### Calculated values of electron affinity, ionisation energy and band gap for sheets that contain germanium

For 7 sheets that contain germanium I calculated the electron affinity, ionisation energy and band gap with LDA, running the calculations in GPAW 26.7.0. The results are in the table that follows. For the structures themselves I relied on a prior relaxation with rVV10.

| crystal | form | electron affinity (eV) | ionisation energy (eV) | band gap (eV) |
|---|---|---|---|---|
| GeSnF4 | 2 layers | 2.9 | 6.601 | 3.708 |
| Cr2SiGeSe6 | single layer | 5.1 | 5.878 | 0.779 |
| Ge3SnI8 | 2 layers | 3.9 | 5.716 | 1.805 |
| Al2Ge2Se5 | single layer | 5.4 | 5.600 | 0.182 |
| GeS | 3 layers | 3.8 | 5.215 | 1.398 |
| Ge2SeS | 4 layers | 3.9 | 5.017 | 1.118 |
| GeSe | single layer | 3.8 | 4.963 | 1.186 |

On the whole, the electron affinity is smaller where the band gap is larger, though not in every case. Ge3SnI8 and GeSe go against this: with 1.805 eV against 1.186 eV, Ge3SnI8 has the larger band gap, while its electron affinity (3.9 eV) is larger than that of GeSe (3.8 eV). Of all the crystals here, GeSnF4 has the largest band gap (3.708 eV), while Al2Ge2Se5 has the smallest (0.182 eV).